The density of states near the Fermi level and maximum atomic spin moment of point defects in crystals that contain manganese, as calculated

The table lists density of states near the Fermi level and maximum atomic spin moment for 9 point defects in crystals that contain manganese. I calculated every value with LDA, running CP2K 2026.2. These calculations start from structures that had already been relaxed with PBE.

```
crystal     crystal structure                                       defect  DOS within 0.4 eV of the Fermi level (states/eV per atom)  max. spin moment of an atom (μB)
MnCdO2                   R-3m                   Bi-doped, cell of 28 atoms                                                        0.1                               4.7
MnGa2S4                     –            Bi-doped, sheet, cell of 28 atoms                                                        0.3                               4.4
KMn2As2                I4/mmm                   Cu-doped, cell of 25 atoms                                                        0.6                               3.6
MnIn2FeO6               P-6m2                 In vacancy, cell of 29 atoms                                                        0.3                               3.6
Mn6SnBi                 P-6m2  Mn vacancy (12-fold site), cell of 23 atoms                                                        1.1                               3.1
MnSn2                  I4/mcm                                     12.5% Mo                                                        0.7                               3.1
CaMnSi                 P4/nmm                   Ga-doped, cell of 24 atoms                                                        0.8                               2.6
Mn2Al2GaGe               P4mm                 Ga vacancy, cell of 23 atoms                                                        0.5                               2.5
V2MnFe                 P4/mmm                                       25% Cr                                                        0.8                               0.5
```

Broadly speaking, a crystal with a larger maximum atomic spin moment has a lower density of states near the Fermi level, but the pattern is not strict. The Mn vacancy in Mn6SnBi doesn't follow this. Its maximum atomic spin moment is larger than that of the Ga vacancy in Mn2Al2GaGe (3.1 μB against 2.5 μB), yet its density of states near the Fermi level, 1.1 states/eV per atom, is higher than the 0.5 states/eV per atom of the Ga vacancy in Mn2Al2GaGe. Of all the crystals here, the Mn vacancy in Mn6SnBi has the highest density of states near the Fermi level (1.1 states/eV per atom) and Bi-doped MnCdO2 the lowest (0.1 states/eV per atom).